Listed here are the Young's modulus, bulk modulus and minimum optical phonon frequency of 9 crystals that contain silicon, as obtained from MACE-MPA-0 calculations run in MACE.

| crystal | Young's modulus (GPa) | bulk modulus (GPa) | min. optical phonon at Γ (cm⁻¹) |
|---|---|---|---|
| TaNbWSi6 (Fmm2) | 372.05 | 233.5 | 117.7 |
| Co2PdPtSi4 (Pm) | 206.87 | 181.8 | 83.8 |
| ZrTiSi2 (Pmmm) | 108.65 | 115.6 | −140.0 |
| Ti2Ta2Si3Ge (Pmm2) | 170.28 | 135.8 | 82.3 |
| VMnSi2 (P2_1) | 196.01 | 141.6 | 132.6 |
| Pt8Si7Ge (Cm) | 170.32 | 187.4 | 19.5 |
| SrTaRu2Si2 (P4mm) | 87.65 | 71.7 | 72.1 |
| NiAuPd2Si4 (Pm) | 128.79 | 136.3 | 48.8 |
| CdSi2GeO7 (C2) | 149.77 | 157.6 | 34.6 |

If one sorts the crystals by minimum optical phonon frequency, the Young's modulus mostly increases along with it: a higher minimum optical phonon frequency tends to come with a higher Young's modulus. The tendency does not hold for SrTaRu2Si2 and Pt8Si7Ge. With 72.1 cm⁻¹ against 19.5 cm⁻¹, SrTaRu2Si2 has the higher minimum optical phonon frequency, but with 87.65 GPa against 170.32 GPa, its Young's modulus is lower. By convention, imaginary phonon frequencies are listed in the table as negative numbers. Any such entry indicates that the structure, as built here, is not stable.